**Values of band gap and formation energy for a set of crystals of space group Cm**

Here are 11 crystals of space group Cm with their band gap and formation energy, calculated with PBEsol using Quantum ESPRESSO. As for the mean atomic mass, that is taken from the formula rather than calculated.

| crystal | mean atomic mass (u) | band gap (eV) | formation energy (eV/atom) |
|---|---|---|---|
| MgZnPb3Te5 | 134.9 | 0.36 | -0.39 |
| Zn3CdHg4Te8 | 133.2 | 0.00 | -0.23 |
| Pt3TeSe4S | 117.9 | 0.00 | -0.38 |
| AlGaIn4Sb6 | 107.2 | 0.00 | -0.08 |
| Hf2NbW2N5 | 88.8 | 0.00 | -1.07 |
| Si3Ge2Sn3C4 | 52.8 | 0.00 | 0.46 |
| YSc4In2N7 | 42.6 | 0.81 | -1.39 |
| MgZn3CdO5 | 41.3 | 0.66 | -1.60 |
| Al7AsP6 | 32.1 | 1.35 | -0.56 |
| GaBPN | 31.4 | 0.00 | -0.18 |
| GaAl3N4 | 25.8 | 3.45 | -1.27 |

Of all the crystals here, Si3Ge2Sn3C4 has the highest formation energy (0.46 eV/atom) and MgZn3CdO5 the lowest (-1.60 eV/atom). Crystals with a larger band gap mostly have a lower formation energy, though not in every case. MgZnPb3Te5 doesn't follow this. Its band gap is larger than that of Hf2NbW2N5 (0.36 eV against 0.00 eV), yet its formation energy, -0.39 eV/atom, is higher than the -1.07 eV/atom of Hf2NbW2N5. Comparing Al7AsP6 with MgZn3CdO5 also breaks the pattern. With 1.35 eV, Al7AsP6 has the larger band gap of the two (against 0.66 eV for MgZn3CdO5), while its formation energy of -0.56 eV/atom is higher than the -1.60 eV/atom of MgZn3CdO5. The 4 crystals that contain nitrogen have a mean formation energy of -0.98 eV/atom, and the others one of -0.40 eV/atom.